Mean nearest-neighbour distance and transverse speed of sound of crystals that contain aluminium

Using r2SCAN in the unnamed plane-wave code, we calculated the mean nearest-neighbour distance and transverse speed of sound of 20 crystals that contain aluminium, and the results are listed below. For mean atomic mass, the formula is all that is needed, so this column is not a calculated property.

```
crystal,mean nearest-neighbour distance (Å),mean atomic mass (u),transverse speed of sound (km/s)
ScAl3O6 (R-3),1.88,22.2,5.73
ScZnAlO4 (Imma),1.96,28.8,4.49
ScAlGaInO6 (R3),1.96,35.2,4.18
Al2Ga3InN6 (P31m),1.93,38.5,4.43
Al2AsP (Pmn2_1),2.39,40.0,3.97
InAlN2 (P3m1),1.97,42.5,3.80
AlCu (R-3m),2.59,45.3,2.97
AlInP2 (I-42d),2.42,50.9,3.39
Y2Al5In (I4/mmm),3.04,53.4,3.87
Lu2AlGaO6 (R3),1.96,54.3,3.25
Al2Ga2Sb2PN (P2),2.22,60.2,2.72
AlInAsP (Pmm2),2.46,61.9,3.01
Al2In2As3P (Pm),2.47,67.4,2.89
AlInCu2Se4 (I-4),2.44,73.1,2.26
AlCuRu2 (Pmm2),2.59,73.2,2.87
LaAlGe (I4_1md),2.74,79.5,3.02
Al4NiPt2Ru (Pmmm),2.56,82.2,2.64
Al3GaIn2Sb6 (P3m1),2.70,92.6,2.40
AlCdBiTe (R3m),2.74,119.0,1.83
Al2GaCd3Bi3Te3 (Cm),2.73,122.6,1.79
```

The table spans transverse speed of sound values from 1.79 km/s for Al2GaCd3Bi3Te3 up to 5.73 km/s for ScAl3O6. On the whole, mean atomic mass and transverse speed of sound pull in opposite directions here: where the mean atomic mass is higher, the transverse speed of sound is usually lower. Exceptions exist. Take LaAlGe: its mean atomic mass, 79.5 u, is higher than that of Al2Ga2Sb2PN, 60.2 u. Yet its transverse speed of sound, 3.02 km/s, is higher than that of Al2Ga2Sb2PN, 2.72 km/s. A mean transverse speed of sound of 4.80 km/s applies to the 3 crystals that contain scandium, against 3.01 km/s for all other entries.

Whether every one of these crystals can be synthesised is not something these calculations answer, and a few are purely hypothetical.